### Table: static permittivity, density and effective electron mass of crystals that contain aluminium

This table collects calculated static permittivity, density and effective electron mass for 8 crystals that contain aluminium. The calculations used r2SCAN and were carried out in the unnamed code.

| crystal | structure | static relative permittivity | density (g/cm³) | electron mass (mₑ) |
|---|---|---|---|---|
| ScAl3Ga2N6 | P3m1 | 9.68 | 4.25 | 1.022 |
| Al3BN4 | Cmc2_1 | 9.32 | 3.35 | 0.560 |
| Al4SeC2S | I-4 | 10.33 | 3.19 | 0.317 |
| Al5InN6 | P31m | 8.89 | 4.15 | 0.303 |
| ScAlGa2N4 | P-42m | 10.37 | 4.68 | 0.271 |
| GaAlN2 | P-4m2 | 8.86 | 4.75 | 0.263 |
| AlIn3O6 | R3 | 12.36 | 6.74 | 0.237 |
| Zn2AlAgS3O | Cm | 8.98 | 4.35 | 0.227 |

The effective electron mass ranges from 0.227 mₑ for Zn2AlAgS3O to 1.022 mₑ for ScAl3Ga2N6. Crystals with a higher density tend to have a smaller effective electron mass, though not without exception. The tendency does not hold for ScAl3Ga2N6 and Al4SeC2S. Although ScAl3Ga2N6 has a higher density (4.25 g/cm³ against 3.19 g/cm³), its effective electron mass is larger (1.022 mₑ against 0.317 mₑ).